This table contains 11 crystals of three elements. Their minimum optical phonon frequency and mean nearest-neighbour distance were computed with PBE+D3 in CP2K 2026.2.

```
crystal          min. optical phonon at Γ (cm⁻¹)  mean nearest-neighbour distance (Å)
Cu4HN (P-43m)                              47.32                               1.6647
AsHSe3 (R-3)                             -855.71                               2.1955
GaAlAs2 (P3m1)                             61.32                               2.4721
Zn4P2S (P4/mmm)                          -173.18                               2.4793
Ga2SbAs (R3m)                              38.70                               2.5333
In2SbP (R3m)                               38.83                               2.6488
Zn2HgSe3 (Immm)                           -62.08                               2.6512
In2SbAs (P3m1)                             32.66                               2.7213
BiSb3S6 (R3m)                              19.73                               2.7484
BaCa3O (Pm-3m)                           -141.45                               2.8742
K4CdAs2 (R-3m)                             32.01                               3.0093
```

With 3.0093 Å, the mean nearest-neighbour distance of K4CdAs2 is the largest in the table. That of Cu4HN, 1.6647 Å, is the smallest. The mean nearest-neighbour distance shows no clear dependence on the minimum optical phonon frequency among these crystals.

By convention, imaginary phonon frequencies are given as negative numbers in the table. A structure with such frequencies is not stable in the form considered.